**Calculated electron affinity, band gap, mean nearest-neighbour distance and surface energy for films with (110) faces that contain selenium**

The table below lists the electron affinity, band gap, mean nearest-neighbour distance and surface energy of 7 films with (110) faces that contain selenium, calculated with r2SCAN in the unnamed code.

```
crystal        crystal structure    film  electron affinity (eV)  band gap (eV)  mean nearest-neighbour distance (Å)  surface energy (J/m²)
CuBSe2(110)                I-42d   7.4 Å                     3.9            1.3                                 2.10                  0.289
CdSe(110)              rock salt   4.0 Å                     4.2            1.3                                 2.60                  0.411
HgCdSe2(110)              Pmn2_1  11.4 Å                     4.7            1.0                                 2.61                  0.247
Pb7SeS6(110)                C2/m   8.3 Å                     3.4            1.4                                 2.71                  0.365
CdSn4Se5(110)               I4/m  13.2 Å                     3.8            0.6                                 2.73                  0.189
KNaSe(110)          half-Heusler   7.7 Å                     1.8            2.2                                 3.04                  0.266
BaSe(110)              rock salt  13.9 Å                     2.0            2.1                                 3.21                  0.674
```

The smallest mean nearest-neighbour distance is obtained for CuBSe2(110) (2.10 Å) and the largest mean nearest-neighbour distance for BaSe(110) (3.21 Å). A larger mean nearest-neighbour distance mostly goes together with a smaller electron affinity in this table. An exception is found for HgCdSe2(110) and CuBSe2(110): HgCdSe2(110) has the larger mean nearest-neighbour distance of the two (2.61 Å against 2.10 Å), yet its electron affinity is larger (4.7 eV against 3.9 eV).